**Band gaps of crystals that contain sodium**

The table lists the band gaps of 10 crystals that contain sodium, calculated with MS2 in VASP 6.6.1. Relaxation of the crystal structures was done first, with r2SCAN. No calculation is needed for the mean atomic mass, which the formula fixes.

| crystal | band gap (eV) | mean atomic mass (u) |
|---|---|---|
| NaPd4Sb2 (R-3m) | 0.0 | 99 |
| NaSb (P6_3/mmc) | 0.0 | 72 |
| NaPt4Sb2 (R-3m) | 0.0 | 150 |
| NaSc2AgTe3Se (P4/mmm) | 0.0 | 85 |
| NaSb (zinc blende) | 0.0 | 72 |
| Na5Cd2As3 (I4/mmm) | 0.3 | 56 |
| NaLiB2C2 (P-6m2) | 1.3 | 13 |
| NaNO2 (Imm2) | 2.9 | 17 |
| NaMoO3F (P2_1/m) | 3.5 | 31 |
| Na2ScPCO7 (P2_1/m) | 5.0 | 20 |

Where the band gap is larger, the mean atomic mass is usually lower. NaMoO3F runs against this: its band gap is larger than that of NaLiB2C2 (3.5 eV against 1.3 eV), yet its mean atomic mass is higher (31 u against 13 u).

Some of these crystals exist only on paper, and calculations of this kind do not show which of them can be made.